Calculated mean nearest-neighbour distance and band gap, crystals of space group Cmcm that contain tin

For 9 crystals of space group Cmcm that contain tin, the mean nearest-neighbour distance and band gap were calculated with r2SCAN using VASP. The results are tabulated below. The column for mean atomic mass came from the chemical formula alone, not from any calculation.

| crystal | mean nearest-neighbour distance (Å) | band gap (eV) | mean atomic mass (u) |
|---|---|---|---|
| CaSn | 3.0899 | 0.000 | 79.4 |
| Na9Sn4 | 3.1119 | 0.000 | 52.4 |
| Ca3Sn2O7 | 2.1062 | 3.288 | 39.1 |
| MgSn2O5 | 2.0145 | 2.592 | 42.7 |
| Ge3Sn | 2.4987 | 0.000 | 84.1 |
| CuAgAu2Sn2 | 2.7257 | 0.000 | 133.8 |
| Sr3Sn2O7 | 2.1566 | 3.103 | 51.0 |
| SnS | 2.5709 | 0.457 | 75.4 |
| SrSnO3 | 2.1732 | 3.090 | 50.9 |

Na9Sn4 came out with the largest mean nearest-neighbour distance (3.1119 Å), while MgSn2O5 had the smallest mean nearest-neighbour distance (2.0145 Å). Crystals with a larger band gap mostly had a smaller mean nearest-neighbour distance. Against this tendency, the mean nearest-neighbour distance of Sr3Sn2O7 (2.1566 Å) was larger than that of MgSn2O5 (2.0145 Å), even though Sr3Sn2O7 had the larger band gap (3.103 eV against 2.592 eV).